# Minimum direct gap and mean nearest-neighbour distance across films with (001) faces that contain chlorine

VASP calculations at the r2SCAN level gave the minimum direct gap and mean nearest-neighbour distance of the 11 films with (001) faces that contain chlorine listed here.

```
crystal        crystal structure                    film  minimum direct gap (eV)  mean nearest-neighbour distance (Å)
AgCl(001)              rock salt                  21.8 Å                      2.7                                2.755
InCl(001)                   Cmcm                   6.7 Å                      2.4                                2.779
Na2AgCl3(001)                  –  8 Å, Na at the surface                      4.1                                2.717
BaCl2(001)                  Pnma                   9.4 Å                      6.0                                3.057
CaCl2(001)                  Pnnm                  10.3 Å                      5.8                                2.668
CsCl(001)              rock salt                  10.6 Å                      5.4                                3.473
NaCl(001)              rock salt                   8.4 Å                      5.9                                2.768
CdCl2(001)                  Pnnm                   3.9 Å                      4.0                                2.525
CsClO4(001)                F-43m                   4.0 Å                      6.4                                1.759
TlCl(001)              rock salt                  12.7 Å                      3.4                                2.963
CsAgCl2(001)                Cmcm                   5.5 Å                      3.4                                2.780
```

Across these entries, mean nearest-neighbour distance and minimum direct gap vary without a clear connection. The mean nearest-neighbour distance ranges from 1.759 Å for CsClO4(001) to 3.473 Å for CsCl(001). The minimum direct gap of NaCl(001) is 5.9 eV, that of CsAgCl2(001) 3.4 eV, although their mean nearest-neighbour distance is nearly the same (2.768 Å against 2.780 Å).